**Lead-doped crystals: maximum gap near the Fermi level, maximum atomic spin moment and substitution energy**

The values below are calculated, not measured. They give the maximum gap near the Fermi level, maximum atomic spin moment and substitution energy of 13 lead-doped crystals, from PBE runs in VASP.

```
crystal	crystal structure	defect	max. gap near the Fermi level (eV)	max. spin moment of an atom (μB)	substitution energy (eV)
ScFeBi2O6	R3	Pb-doped, cell of 30 atoms	0.4	3.95	0.713
VInB2O6	R-3	Pb-doped, cell of 40 atoms	0.7	1.59	3.402
AlBO3	R-3c	Pb-doped, cell of 40 atoms	4.1	0.31	7.008
LaYAl2O6	Imm2	Pb-doped, cell of 40 atoms	1.9	0.28	8.865
AlBN2	P3m1	Pb-doped, cell of 36 atoms	2.0	0.26	8.828
ScB3O6	C2	Pb-doped, cell of 40 atoms	3.1	0.26	6.993
ScInO3	R3c	Pb-doped, cell of 40 atoms	1.4	0.22	2.155
In2Ge2O7	C2/m	Pb-doped, cell of 33 atoms	1.2	0.22	1.816
AlGa3O6	Cm	Pb-doped, cell of 30 atoms	1.1	0.20	4.076
Ga2In2SeS3	Pm	Pb-doped, cell of 32 atoms	0.9	0.19	1.139
ScPO4	I-4	Pb-doped, cell of 24 atoms	4.1	0.18	7.558
GaAlN2	C222	Pb-doped, −0.5% biaxial strain in the (110) plane, cell of 32 atoms	1.5	0.13	6.339
AlInCu2O4	C2/m	Pb-doped, cell of 32 atoms	1.2	0.07	5.351
```

Split the table in two. The 5 crystals that contain indium have a mean maximum gap near the Fermi level of 1.1 eV. The remaining ones average 2.3 eV. The table shows a trend. When the maximum gap near the Fermi level is larger, the substitution energy is mostly higher too. Among the departures from this tendency is Pb-doped AlBO3. Its maximum gap near the Fermi level of 4.1 eV exceeds the 1.9 eV of Pb-doped LaYAl2O6, whereas its substitution energy (7.008 eV) is lower than the 8.865 eV found for Pb-doped LaYAl2O6. All defects here carry no charge. The energies assume that atoms are exchanged with the pure elements.